Maximum atomic spin moment and maximum gap near the Fermi level in point defects in crystals that contain cadmium, calculated values

This table covers 8 point defects in crystals that contain cadmium. It shows the maximum atomic spin moment and maximum gap near the Fermi level of each. The values were computed with PBE+D3, using GPAW 26.7.0. A separate relaxation with PBE gave the crystal structures.

| crystal | crystal structure | defect | max. spin moment of an atom (μB) | max. gap near the Fermi level (eV) |
|---|---|---|---|---|
| CdZnS2 | P-4m2 | Bi-doped, −1.5% biaxial strain in the (001) plane, cell of 32 atoms | 0.17 | 1.392 |
| CsCdF3 | R-3m | 25% Au, +3% biaxial strain in the (111) plane | 0.60 | 1.048 |
| AlInCdO4 | Imma | Cd-on-In antisite, cell of 28 atoms | 0.10 | 1.014 |
| Cd3SiO5 | P4/nmm | Cd vacancy (5-fold site), cell of 35 atoms | 0.36 | 0.833 |
| MgZnCdO3 | P3m1 | Zn vacancy, cell of 23 atoms | 0.24 | 0.822 |
| ZnCdTe2 | P-4m2 | 12.5% In, −2% biaxial strain in the (001) plane | 0.13 | 0.524 |
| CdSnO3 | R-3 | Sn vacancy, cell of 29 atoms | 0.48 | 0.321 |
| MgCd2Te2S | I-4m2 | Te-on-Cd antisite, cell of 30 atoms | 0.48 | 0.225 |

The largest maximum gap near the Fermi level belongs to Bi-doped CdZnS2, with 1.392 eV. The smallest belongs to the Te-on-Cd antisite in MgCd2Te2S, with 0.225 eV. In this table, the maximum atomic spin moment and the maximum gap near the Fermi level show no clear relation.